**Computed density, formation energy, density of states near the Fermi level and volume per atom for a set of crystals that contain tungsten**

For 14 crystals that contain tungsten, the density, formation energy, density of states near the Fermi level and volume per atom were calculated with r2SCAN in VASP 6.6.1. The results follow.

<table>
<tr><th>crystal</th><th>structure</th><th>density (g/cm³)</th><th>formation energy (eV/atom)</th><th>DOS within 0.2 eV of the Fermi level (states/eV per atom)</th><th>volume per atom (Å³)</th></tr>
<tr><td>NiW</td><td>P4/mmm</td><td>15.50</td><td>0.12</td><td>0.852</td><td>13.00</td></tr>
<tr><td>PtW3</td><td>Cu3Au type</td><td>20.05</td><td>0.03</td><td>0.680</td><td>15.46</td></tr>
<tr><td>CoW</td><td>CsCl type</td><td>14.94</td><td>0.27</td><td>0.670</td><td>13.49</td></tr>
<tr><td>RuWCN</td><td>P6_3mc</td><td>12.25</td><td>0.22</td><td>0.587</td><td>10.54</td></tr>
<tr><td>TiAl5CoW</td><td>P4/mmm</td><td>6.13</td><td>-0.19</td><td>0.586</td><td>14.41</td></tr>
<tr><td>Pd2W3Si4</td><td>C2/m</td><td>11.34</td><td>0.05</td><td>0.550</td><td>14.26</td></tr>
<tr><td>W5Mo3</td><td>P2</td><td>15.78</td><td>0.00</td><td>0.448</td><td>15.87</td></tr>
<tr><td>HfWSiGe</td><td>P2_1/m</td><td>11.90</td><td>-0.22</td><td>0.386</td><td>16.16</td></tr>
<tr><td>Ta2W3CN4</td><td>P-6m2</td><td>15.35</td><td>-0.50</td><td>0.364</td><td>10.61</td></tr>
<tr><td>TaWSi2Ge2</td><td>C2</td><td>10.45</td><td>-0.07</td><td>0.355</td><td>14.99</td></tr>
<tr><td>Ta3W2N5</td><td>Amm2</td><td>15.39</td><td>-0.88</td><td>0.345</td><td>10.58</td></tr>
<tr><td>HfTa2WC4</td><td>R3m</td><td>14.30</td><td>-0.64</td><td>0.295</td><td>11.21</td></tr>
<tr><td>RbWO3</td><td>cubic perovskite</td><td>8.37</td><td>-2.23</td><td>0.210</td><td>12.59</td></tr>
<tr><td>WSiN2</td><td>P3m1</td><td>9.57</td><td>-0.71</td><td>0.081</td><td>10.41</td></tr>
</table>

Crystals with a higher formation energy tend to have a higher density of states near the Fermi level as well. An exception is CoW. With a higher formation energy than NiW (0.27 eV/atom and 0.12 eV/atom), it has the lower density of states near the Fermi level (0.670 states/eV per atom and 0.852 states/eV per atom). No crystal in the table exceeds the density of states near the Fermi level of NiW, which is 0.852 states/eV per atom. None falls below that of WSiN2, which is 0.081 states/eV per atom.